Calculated mean nearest-neighbour distance, density and effective electron mass across crystals of space group Amm2

Below are 9 crystals of space group Amm2. For each one the table gives the mean nearest-neighbour distance, density and effective electron mass, as calculated with PBEsol in GPAW.

```
crystal        mean nearest-neighbour distance (Å)  density (g/cm³)  electron mass (mₑ)
Mg3ZnSO3                                     2.162             3.99                0.27
HfCd2Cu4SnS8                                 2.335             5.19                0.13
KYSn2O6                                      2.127             5.82                0.23
BaTi2SnO6                                    1.992             5.88                0.84
TaTlF8                                       1.999             6.49                0.46
YVPb2O6                                      1.975             7.08                1.16
ZrTiPb2O6                                    2.035             8.03                0.85
Zr2HfTiPb4O12                                2.071             8.57                0.31
TaPb2AsO6                                    1.957             8.72                0.42
```

For density, the extremes are TaPb2AsO6 (8.72 g/cm³), with the highest value, and Mg3ZnSO3 (3.99 g/cm³), with the lowest value. On the whole, density and mean nearest-neighbour distance pull in opposite directions here: where the density is higher, the mean nearest-neighbour distance is usually smaller. Exceptions exist. Take Zr2HfTiPb4O12: its density, 8.57 g/cm³, is higher than that of BaTi2SnO6, 5.88 g/cm³. Yet its mean nearest-neighbour distance, 2.071 Å, is larger than that of BaTi2SnO6, 1.992 Å. Of the crystals listed, 4 contain lead. Their mean density is 8.10 g/cm³, while the others have a mean of 5.47 g/cm³.